Computed mean nearest-neighbour distance and formation energy for crystals that contain titanium

Calculated values of the mean nearest-neighbour distance and formation energy are reported here for 13 crystals that contain titanium. All calculations used r2SCAN as implemented in VASP.

| crystal | structure | mean nearest-neighbour distance (Å) | formation energy (eV/atom) |
|---|---|---|---|
| PbTiO3 | R3m | 1.9978 | −2.5767 |
| LaTiSnO6 | I-4 | 2.0132 | −2.6207 |
| Ti2Si3Ge | C2 | 2.5528 | −0.4698 |
| TiTaNb2O8 | Pmmm | 2.0011 | −2.9597 |
| TiTa2Nb2N5 | P-6m2 | 2.2101 | −1.4188 |
| TiNbSe4 | Pmn2_1 | 2.5308 | −0.9881 |
| Hf2TiNb2C2N3 | Imm2 | 2.2048 | −1.3952 |
| ZrTi2SnS8 | C2/m | 2.4687 | −1.2716 |
| HfTi4RuC2N4 | C2 | 2.0965 | −1.3194 |
| Ti2TaNbRu4 | P4/mmm | 2.6960 | −0.5765 |
| Ti4Co7Si3Ge3 | R3m | 2.3790 | −0.5689 |
| Ti4AlGaC2 | P-6m2 | 2.2936 | −0.8543 |
| Mg2TiSiO6 | R3 | 1.8544 | −3.1201 |

In terms of mean nearest-neighbour distance, Ti2TaNbRu4 (2.6960 Å) and Mg2TiSiO6 (1.8544 Å) mark the two ends of the range. In general, the mean nearest-neighbour distance is larger where the formation energy is higher, although the trend is not strict. The tendency does not hold for HfTi4RuC2N4 and TiTa2Nb2N5. Although HfTi4RuC2N4 has a higher formation energy (−1.3194 eV/atom, against −1.4188 eV/atom for TiTa2Nb2N5), its mean nearest-neighbour distance of 2.0965 Å is smaller than the 2.2101 Å of TiTa2Nb2N5.